### Computed band gaps for crystals of space group C222 that contain oxygen

We calculated the band gaps of 7 crystals of space group C222 that contain oxygen with PBE, running the calculations in GPAW. The table gathers the results. The geometry of each crystal comes from an earlier relaxation with PBEsol, a separate method. The mean atomic mass is listed for convenience. It is taken from the formula, not from the calculations.

```
crystal,mean atomic mass (u),band gap (eV)
ZrSi2O6,27.0,5.105
ZrGe2O6,36.9,4.204
ZrHfTiSnO8,47.0,3.115
ZrTi3O8,30.2,2.308
ZrHfTi2O8,41.1,2.301
WSi2O6,37.3,0.288
NbW3O8,64.4,0.000
```

Of all the crystals listed, ZrSi2O6 has the largest band gap and NbW3O8 the smallest band gap, with 5.105 eV and 0.000 eV. There is a tendency here, though not a strict law. A higher mean atomic mass generally goes with a smaller band gap. Not every pair follows this rule. ZrHfTiSnO8 has a higher mean atomic mass than WSi2O6 (47.0 u against 37.3 u), yet its band gap is larger: 3.115 eV against 0.288 eV. A close match in mean atomic mass does not mean a close match in band gap. With 36.9 u and 37.3 u, ZrGe2O6 and WSi2O6 are nearly equal in mean atomic mass, yet their band gap is 4.204 eV and 0.288 eV.